For this numerical experiment the transverse speed of sound, electronic permittivity, shear modulus and Poisson's ratio of 6 crystals of space group P2/m were calculated with PBEsol, using the unnamed plane-wave code, and the results are collected in the following table.

| crystal | transverse speed of sound (km/s) | electronic relative permittivity | shear modulus (GPa) | Poisson's ratio |
|---|---|---|---|---|
| Li2YSbSe4 | 2.305 | 10.0 | 26.7 | 0.25 |
| LaLuF6 | 2.434 | 2.5 | 33.8 | 0.31 |
| LuYF6 | 2.807 | 2.5 | 43.9 | 0.29 |
| LuScF6 | 2.826 | 2.7 | 43.2 | 0.31 |
| ZrHf3O8 | 3.479 | 4.9 | 100.8 | 0.30 |
| AlGaCu2O4 | 3.540 | 5.9 | 72.0 | 0.32 |

The calculated Poisson's ratio reaches its largest value for AlGaCu2O4, namely 0.32, and its smallest for Li2YSbSe4, namely 0.25. A general tendency emerges from the data, in that a higher transverse speed of sound is usually found in crystals with a higher Poisson's ratio. An exception to the trend appears when LaLuF6 is compared with ZrHf3O8. The Poisson's ratio of LaLuF6, 0.31, is higher than that of ZrHf3O8, 0.30, and still its transverse speed of sound is lower, 2.434 km/s against 3.479 km/s.